**Density and mean nearest-neighbour distance of crystals that contain cobalt**

In this example, 11 crystals that contain cobalt are compared. Their density and mean nearest-neighbour distance were calculated with PBE, using Quantum ESPRESSO 7.5.

| crystal | structure | density (g/cm³) | mean nearest-neighbour distance (Å) |
|---|---|---|---|
| CoCu | P-3m1 | 8.93 | 2.4660 |
| V3Co | Pm-3n | 7.02 | 2.3906 |
| CoCuSb4 | Fdd2 | 7.63 | 2.5518 |
| Fe3CoNi5Pt3 | Pmm2 | 12.22 | 2.5608 |
| Co9PdPt2 | P4/mmm | 11.63 | 2.5838 |
| AlCoCu2 | P-3m1 | 7.09 | 2.5722 |
| Co3S4 | Fd-3m | 5.05 | 2.1655 |
| MgCoO2 | P3m1 | 3.98 | 1.9798 |
| CoAg2Sn | Heusler | 9.37 | 2.8286 |
| MnCoO3 | R-3 | 5.60 | 1.9015 |
| V2MnCoP2 | R3m | 5.99 | 2.2952 |

The smallest mean nearest-neighbour distance in this set, 1.9015 Å, belongs to MnCoO3, and the largest mean nearest-neighbour distance, 2.8286 Å, belongs to CoAg2Sn. As a rule, crystals with a higher density are seen to have a larger mean nearest-neighbour distance as well, although there are exceptions. An exception to this tendency is formed by CoCu and AlCoCu2. The density of CoCu is higher (8.93 g/cm³ against 7.09 g/cm³), yet its mean nearest-neighbour distance (2.4660 Å) is smaller than that of AlCoCu2 (2.5722 Å). A second case of this kind is given by Fe3CoNi5Pt3 and CoAg2Sn. The density is 12.22 g/cm³ for Fe3CoNi5Pt3 and 9.37 g/cm³ for CoAg2Sn, so it is higher for Fe3CoNi5Pt3. The mean nearest-neighbour distance, however, is 2.5608 Å for Fe3CoNi5Pt3 and 2.8286 Å for CoAg2Sn, which means that it is smaller for Fe3CoNi5Pt3.